Band gaps of crystals that contain magnesium: calculated values

For 9 crystals that contain magnesium, the band gaps were calculated with revPBE, using Quantum ESPRESSO, and are listed below. The structures used here come from a prior relaxation with PBE. The mean atomic mass requires no calculation. It is fixed by the formula.

\begin{tabular}{lrrr}
\hline
crystal & structure & band gap (eV) & mean atomic mass (u) \\
\hline
Mg2Pb4SeS5 & P3m1 & 1.4 & 93.1 \\
Mg2Zn4SeS5 & P3m1 & 1.9 & 45.8 \\
MgZn2Te3 & P3m1 & 1.3 & 89.6 \\
MgZn4O8 & F-43m & 0.0 & 31.8 \\
MgMn4O8 & F-43m & 0.0 & 28.6 \\
MgZnCdO3 & Imm2 & 0.9 & 41.7 \\
MgO & rock salt & 4.7 & 20.2 \\
MgZn2S3 & P3m1 & 2.4 & 41.9 \\
CsMgCl3 & P6\_3/mmc & 5.4 & 52.7 \\
\hline
\end{tabular}

No consistent trend connects the band gap with the mean atomic mass here. With revPBE, calculated band gaps tend to fall short of measured ones.